### Values of density of states near the Fermi level, density and volume per atom for crystals that contain carbon

This table contains calculated density of states near the Fermi level, density and volume per atom for 14 crystals that contain carbon. Method: PBE. Code: VASP 6.6.1. The mean atomic mass is not a calculated result. It follows from the chemical formula.

| crystal | structure | DOS within 0.2 eV of the Fermi level (states/eV per atom) | mean atomic mass (u) | density (g/cm³) | volume per atom (Å³) |
|---|---|---|---|---|---|
| TaNb4CN4 | P3m1 | 0.31 | 62.06 | 9.33 | 11.0 |
| Hf3VCN3 | Amm2 | 0.36 | 80.06 | 11.81 | 11.3 |
| Si2GeC3 | Imm2 | 0.24 | 27.47 | 4.03 | 11.3 |
| Zr2Ta3C2N3 | I4mm | 0.34 | 79.13 | 11.36 | 11.6 |
| Ti2Mo2CN | Imm2 | 0.84 | 52.28 | 6.82 | 12.7 |
| TiTaSiC | P4/mmm | 0.45 | 67.23 | 8.00 | 13.9 |
| ZrSi3Ge2C2 | P3m1 | 0.31 | 43.10 | 4.75 | 15.1 |
| VGaGeC | R3m | 0.62 | 51.33 | 5.46 | 15.6 |
| Si3C | Pmma | 0.15 | 24.07 | 2.53 | 15.8 |
| TaSbC2 | P3m1 | 0.44 | 81.68 | 7.88 | 17.2 |
| Ti2HgC2 | P4mm | 0.29 | 64.07 | 6.16 | 17.3 |
| Si7C | P-4m2 | 0.04 | 26.08 | 2.46 | 17.6 |
| K2Zn2CO | P-6m2 | 0.29 | 39.49 | 3.39 | 19.3 |
| SiSn2C | P3m1 | 0.16 | 69.38 | 5.25 | 22.0 |

Ti2Mo2CN has the highest density of states near the Fermi level in the table, 0.84 states/eV per atom. The lowest is that of Si7C, 0.04 states/eV per atom. Crystals with a higher density tend to have a higher density of states near the Fermi level.

A deviation: TaNb4CN4 has density 9.33 g/cm³ and density of states near the Fermi level 0.31 states/eV per atom, while VGaGeC has density 5.46 g/cm³ and density of states near the Fermi level 0.62 states/eV per atom. Although the density of TaNb4CN4 is higher, its density of states near the Fermi level is lower. Crystals that contain titanium (3 in the table) average 0.53 states/eV per atom in density of states near the Fermi level, against 0.30 states/eV per atom for the others.